### Calculated values: minimum direct gap and electron affinity of films with (010) faces

For 16 films with (010) faces I calculated minimum direct gap and electron affinity with PBEsol. The runs were done in VASP 6.6.1, and the results are in the table.

<table>
<tr><th>crystal</th><th>crystal structure</th><th>film</th><th>minimum direct gap (eV)</th><th>electron affinity (eV)</th></tr>
<tr><td>MgSiN2(010)</td><td>Pna2_1</td><td>16.2 Å</td><td>3.276</td><td>2.479</td></tr>
<tr><td>AlBAsN(010)</td><td>Cm</td><td>6.6 Å</td><td>1.120</td><td>4.079</td></tr>
<tr><td>Si3Ge(010)</td><td>Pmn2_1</td><td>7.8 Å, H-capped</td><td>1.083</td><td>3.627</td></tr>
<tr><td>LaYO3(010)</td><td>–</td><td>8 Å, La at the surface</td><td>3.196</td><td>1.330</td></tr>
<tr><td>Zn2CdHg3Te6(010)</td><td>Cm</td><td>13.4 Å</td><td>0.947</td><td>4.162</td></tr>
<tr><td>Li5AlO4(010)</td><td>Pmmn</td><td>9.6 Å</td><td>3.282</td><td>1.632</td></tr>
<tr><td>Zn5TeSeS3(010)</td><td>Imm2</td><td>3.9 Å</td><td>1.812</td><td>3.301</td></tr>
<tr><td>SrSnO2(010)</td><td>P2_1/m</td><td>8.9 Å</td><td>2.138</td><td>1.977</td></tr>
<tr><td>AlIn2Cu3O6(010)</td><td>C2/m</td><td>14.2 Å</td><td>0.371</td><td>3.818</td></tr>
<tr><td>AlB3P2N2(010)</td><td>Cm</td><td>7.6 Å</td><td>0.910</td><td>4.135</td></tr>
<tr><td>Ga3InSbAs3(010)</td><td>Cm</td><td>8.3 Å</td><td>1.039</td><td>3.994</td></tr>
<tr><td>Ge3Sn(010)</td><td>P2_1/m</td><td>6.2 Å, H-capped</td><td>1.801</td><td>3.290</td></tr>
<tr><td>CuAgS(010)</td><td>Cmcm</td><td>13.4 Å</td><td>0.674</td><td>4.596</td></tr>
<tr><td>YTaO4(010)</td><td>P2_1/c</td><td>4.9 Å</td><td>4.306</td><td>3.342</td></tr>
<tr><td>AlGa2As3(010)</td><td>Cm</td><td>6.0 Å</td><td>0.478</td><td>4.902</td></tr>
<tr><td>AlGaInN3(010)</td><td>Cm</td><td>8.1 Å</td><td>1.242</td><td>4.327</td></tr>
</table>

Of all entries, AlGa2As3(010) has the largest electron affinity, at 4.902 eV. LaYO3(010) has the smallest, at 1.330 eV. As minimum direct gap goes up, electron affinity mostly goes down: entries with a larger minimum direct gap usually show a smaller electron affinity. Compare AlGaInN3(010) with AlIn2Cu3O6(010): minimum direct gap 1.242 eV against 0.371 eV, so AlGaInN3(010) has the larger minimum direct gap. Its electron affinity, 4.327 eV, is still larger than the 3.818 eV of AlIn2Cu3O6(010). Splitting the table, the 5 crystals that contain oxygen average 2.420 eV in electron affinity, against 3.899 eV for all others.